### Calculated density and volume per atom for crystals with the hcp structure

The table below lists the density and volume per atom of 14 crystals with the hcp structure, all of which I calculated with PBE in the unnamed code.

```
crystal  density (g/cm³)  volume per atom (Å³)
C                    2.9                   6.8
Ni                   8.9                  10.9
V                    6.1                  13.9
Si                   3.3                  14.3
Os                  22.1                  14.3
P                    3.4                  15.2
W                   18.5                  16.5
Ta                  16.0                  18.7
Se                   5.9                  22.4
Cl                   2.6                  22.9
Zr                   6.5                  23.4
La                   6.1                  37.7
I                    5.4                  38.8
Sr                   2.6                  55.3
```

Sorting the crystals by volume per atom brings no clear order into their density. The density of a crystal is its mean atomic mass in u divided by its volume per atom in Å³, times 1.6605 to give g/cm³.